Band gap, formation energy and mean nearest-neighbour distance for crystals that contain hydrogen

This table gives the band gap, formation energy and mean nearest-neighbour distance of 7 crystals that contain hydrogen. The values come from PW91 calculations run in VASP 6.6.1.

```
crystal    structure  band gap (eV)  formation energy (eV/atom)  mean nearest-neighbour distance (Å)
Mg2AsH        P4/mmm           0.00                       -0.41                                 2.29
Cd2AsH        P4/mmm           0.00                        0.20                                 2.40
YHSe           P-6m2           1.57                       -1.48                                 2.47
Sr2OsH6        Fm-3m           2.39                       -0.60                                 1.95
SrCaOsH6       F-43m           2.53                       -0.60                                 1.94
Ca2OsH6        Fm-3m           2.66                       -0.63                                 1.91
LiTaNbHO6         R3           2.89                       -2.33                                 1.77
```

Crystals with a larger mean nearest-neighbour distance mostly have a smaller band gap. This is a tendency, and exceptions occur. YHSe and Mg2AsH form an exception. The mean nearest-neighbour distance of YHSe is 2.47 Å, against 2.29 Å for Mg2AsH. The band gap of YHSe is 1.57 eV, which is larger than the 0.00 eV of Mg2AsH. The mean band gap is 2.53 eV for the 3 crystals that contain osmium. It is 1.11 eV for the remaining crystals.

PW91 usually gives band gaps below the measured values.